### Table of volume per atom, formation energy and density for crystals of space group P3m1 that contain nitrogen

For 12 crystals of space group P3m1 that contain nitrogen, the table gives volume per atom, formation energy and density as calculated with MACE-MPA-0 in MACE. The mean atomic mass needs no calculation beyond the formula.

| crystal | mean atomic mass (u) | volume per atom (Å³) | formation energy (eV/atom) | density (g/cm³) |
|---|---|---|---|---|
| GaIn5As5N | 86.04 | 26.668 | −0.0516 | 5.4 |
| AlGaSbN | 58.12 | 18.155 | −0.3796 | 5.3 |
| Ga6AsP2N3 | 49.77 | 16.497 | −0.2099 | 5.0 |
| Sc2GaInN4 | 41.31 | 14.176 | −0.9211 | 4.8 |
| Al3In5N8 | 47.94 | 13.972 | −0.4263 | 5.7 |
| Hg2SiGeN4 | 69.74 | 13.370 | 0.3800 | 8.7 |
| Al3Ga2InN6 | 34.94 | 11.814 | −0.8549 | 4.9 |
| Sc2BN3 | 23.79 | 11.723 | −0.9554 | 3.4 |
| HfTaNb4N6 | 67.93 | 11.046 | −1.1391 | 10.2 |
| NiSiN2 | 28.70 | 10.036 | −0.3181 | 4.7 |
| Al2B4PN5 | 16.52 | 8.940 | −0.6810 | 3.1 |
| V3CrMoN5 | 37.08 | 8.918 | −0.7675 | 6.9 |

- The volume per atom ranges from 8.918 Å³ for V3CrMoN5 to 26.668 Å³ for GaIn5As5N.
- In most cases, the crystals with the higher mean atomic mass also have the larger volume per atom.
- One exception is HfTaNb4N6. Its mean atomic mass is higher than that of Sc2GaInN4, 67.93 u against 41.31 u, but its volume per atom is smaller, 11.046 Å³ against 14.176 Å³.